### Volume per atom and density in crystals that contain lead

The table lists the calculated volume per atom and density of 10 crystals that contain lead, obtained with r2SCAN in GPAW.

| crystal | volume per atom (Å³) | density (g/cm³) |
|---|---|---|
| ZnPb3Te4 (Cmmm) | 31.812 | 7.81 |
| GePb (wurtzite) | 31.561 | 7.36 |
| CdPbTeSe (R3m) | 28.512 | 7.66 |
| Ge11Pb5 (P3m1) | 28.148 | 6.77 |
| SiPbAs2 (I-42d) | 25.200 | 6.34 |
| CdAg2Pb (F-43m) | 21.593 | 10.29 |
| Ca2SnPbO6 (P4/mmm) | 13.750 | 6.06 |
| ZrTiPb2O6 (Fm-3m) | 13.204 | 8.17 |
| PbTiO3 (P4mm) | 13.199 | 7.63 |
| SiGePb2O8 (I-4) | 10.966 | 8.12 |

The volume per atom ranges from 10.966 Å³ for SiGePb2O8 to 31.812 Å³ for ZnPb3Te4. The volume per atom of these crystals shows no clear dependence on their density.

A crystal's density follows from two quantities, the mean atomic mass and the volume per atom. Dividing the first, in u, by the second, in Å³, and multiplying by 1.6605 gives the density in g/cm³. The density of CdPbTeSe (7.66 g/cm³) is close to that of PbTiO3 (7.63 g/cm³), while the volume per atom is 28.512 Å³ and 13.199 Å³ respectively.